**Degree of spin polarisation near the Fermi level, net spin moment per atom and density of states near the Fermi level of crystals that contain zirconium**

Below are degree of spin polarisation near the Fermi level, net spin moment per atom and density of states near the Fermi level of 6 crystals that contain zirconium. We calculated them with VASP at the AM05 level. All calculations start from structures relaxed with PBEsol. The mean atomic mass follows directly from each formula.

| crystal | degree of spin polarisation (%) | mean atomic mass (u) | net moment per atom (μB) | DOS within 0.2 eV of the Fermi level (states/eV per atom) |
|---|---|---|---|---|
| ZrTi3CrN5 (I4mm) | 10.10 | 36 | 0.241 | 0.37 |
| ZrGa2Fe2 (I4/mmm) | 3.38 | 68 | 0.816 | 0.63 |
| La2ZrCoO6 (P4/mmm) | 20.84 | 52 | 0.043 | 0.18 |
| ZrFe2Ge2 (I4/mmm) | 51.93 | 70 | 0.384 | 1.06 |
| ZrFe2Sn2 (I4/mmm) | 50.63 | 88 | 1.016 | 0.86 |
| ZrNbVN3 (Imm2) | 16.78 | 46 | 0.098 | 0.56 |

The net spin moment per atom ranges from 0.043 μB for La2ZrCoO6 to 1.016 μB for ZrFe2Sn2. The net spin moment per atom tends to follow the density of states near the Fermi level. Higher values of one mostly come with higher values of the other. ZrFe2Ge2 breaks the pattern when set beside ZrGa2Fe2. Its density of states near the Fermi level is higher (1.06 states/eV per atom against 0.63 states/eV per atom). Its net spin moment per atom, however, is smaller (0.384 μB against 0.816 μB). Calculations of this kind do not show whether all of these crystals can be made. Some of them exist only on paper.